**Mean nearest-neighbour distance, formation energy and density of crystals of two elements**

The table below lists the mean nearest-neighbour distance, formation energy and density of 14 crystals of two elements, all calculated with PET-MAD-S 1.6 in UPET 0.3.1.

```
crystal              mean nearest-neighbour distance (Å)  formation energy (eV/atom)  density (g/cm³)
Hf3Sb (P6_3/mmc)                                    3.06                       −0.29           12.818
WMo3 (Cmmm)                                         2.74                        0.00           12.347
TaNb2 (cubic Laves)                                 2.85                        0.13           11.037
InTl (Fd-3m)                                        3.42                        0.02            9.380
Ga5Hg (P-6m2)                                       2.93                        0.17            7.882
LiPb (Fdd2)                                         3.00                       −0.25            7.521
La2Sb (I4/mmm)                                      3.30                       −1.06            6.738
Ge3N4 (Fd-3m)                                       1.92                       −0.08            6.582
Al3Hg (P-6m2)                                       2.85                        0.16            6.564
CuSe2 (Pnnm)                                        2.41                       −0.14            6.265
SiSn (Cm)                                           2.49                        0.14            4.532
Mg2Cu (Fddd)                                        2.67                       −0.10            3.499
SiC5 (P3m1)                                         1.58                        0.37            3.405
Nb2S5 (Cmmm)                                        2.38                       −0.76            3.301
```

Of the crystals in the table, InTl has the largest mean nearest-neighbour distance, at 3.42 Å, and SiC5 has the smallest mean nearest-neighbour distance, at 1.58 Å. Crystals with a larger mean nearest-neighbour distance mostly have a higher density as well. La2Sb and WMo3 go against this. Although La2Sb has the larger mean nearest-neighbour distance of the two, 3.30 Å against 2.74 Å, its density is lower, 6.738 g/cm³ against 12.347 g/cm³. Likewise, Mg2Cu has a larger mean nearest-neighbour distance than Ge3N4 (2.67 Å and 1.92 Å, respectively), while its density is lower (3.499 g/cm³ against 6.582 g/cm³).